Values of effective hole mass, volume per atom and effective electron mass for a set of crystals that contain sodium

For 12 crystals that contain sodium, I calculated the effective hole mass, volume per atom and effective electron mass with r2SCAN in VASP 6.6.1, and the results are in the table below.

```
crystal,structure,hole mass (mₑ),volume per atom (Å³),electron mass (mₑ)
Na2CaSiO4,I-42m,3.99,12.5,0.47
K3NaSe2O6,P-3,2.27,17.1,1.33
Na3AuO,Pm-3m,0.76,18.7,0.27
Na6AgAuO2,Fm-3m,0.57,19.0,0.24
Cs5Rb6NaO12,Pmm2,4.11,23.6,0.90
NaAgBr2,P3m1,1.16,25.1,0.32
NaBr,rock salt,1.04,26.2,0.33
KNaAlGaTe4,I222,0.56,31.1,0.31
Na4Ag5P3,P-1,0.63,32.2,0.32
Na2AlGaTe4,Pc,0.48,33.8,0.33
Na2YAgBr6,Fm-3m,0.69,34.3,0.39
NaBiTeSe,P3m1,0.29,36.9,0.51
```

On the whole, the effective hole mass falls as the volume per atom rises in this table. NaBr and Na6AgAuO2 go the other way. The volume per atom is 26.2 Å³ for NaBr and 19.0 Å³ for Na6AgAuO2, so larger for NaBr, but the effective hole mass of NaBr is larger, 1.04 mₑ against 0.57 mₑ. Likewise, Na2YAgBr6 has a larger volume per atom than KNaAlGaTe4, 34.3 Å³ against 31.1 Å³, but a larger effective hole mass, 0.69 mₑ against 0.56 mₑ. Averaged over the 5 crystals that contain oxygen, the effective hole mass comes to 2.34 mₑ. For the rest it is 0.69 mₑ.